### Films that contain sulfur: computed ionisation energy, electron affinity and band gap

Below you find the ionisation energy, electron affinity and band gap for 12 films that contain sulfur. The numbers are calculated values. We used HSE06 in VASP. The structures used here come from an earlier relaxation with PBE.

| crystal | crystal structure | film | ionisation energy (eV) | electron affinity (eV) | band gap (eV) |
|---|---|---|---|---|---|
| BeS(110) | zinc blende | 12.1 Å | 7.156 | 3.453 | 3.7 |
| Si4SO7(010) | – | 9 Å, S at the surface | 6.770 | 4.548 | 2.2 |
| Pb3TeSeS(11-20) | P3m1 | 8.9 Å | 5.182 | 3.430 | 1.8 |
| ScAgS2(11-20) | R3m | 3.8 Å | 6.489 | 3.395 | 3.1 |
| SnS(010) | Pnma | 4.0 Å | 5.491 | 3.628 | 1.9 |
| Pb3SeS2(100) | C2/m | 6.4 Å | 4.719 | 4.171 | 0.5 |
| Al2CS(11-20) | R3m | 10.4 Å | 5.252 | 3.538 | 1.7 |
| NaBiS2(11-20) | R-3m | 4.1 Å | 5.491 | 2.434 | 3.1 |
| Ge2TeS(010) | Cm | 16.1 Å | 5.185 | 3.893 | 1.3 |
| Hg3TeSeS(11-20) | P3m1 | 4.5 Å | 5.863 | 3.920 | 1.9 |
| KYS2(11-20) | R-3m | 6.1 Å | 4.885 | 2.035 | 2.8 |
| SiS2(110) | I-42d | 11.4 Å | 7.514 | 3.992 | 3.5 |

BeS(110) has the largest band gap in the table, at 3.7 eV. Pb3SeS2(100) has the smallest band gap, at 0.5 eV. Crystals with a higher ionisation energy tend to have a larger band gap as well.

The tendency does not always hold. For Al2CS(11-20) the ionisation energy is 5.252 eV, for KYS2(11-20) it is 4.885 eV. The band gap of Al2CS(11-20) is 1.7 eV, which is smaller than the 2.8 eV of KYS2(11-20). The same happens with Si4SO7(010) and NaBiS2(11-20). Si4SO7(010) has a higher ionisation energy than NaBiS2(11-20) (6.770 eV vs. 5.491 eV). But the band gap of Si4SO7(010) is smaller: 2.2 eV vs. 3.1 eV. The mean band gap is 1.4 eV for the 3 crystals that contain selenium. It is 2.6 eV for all the others.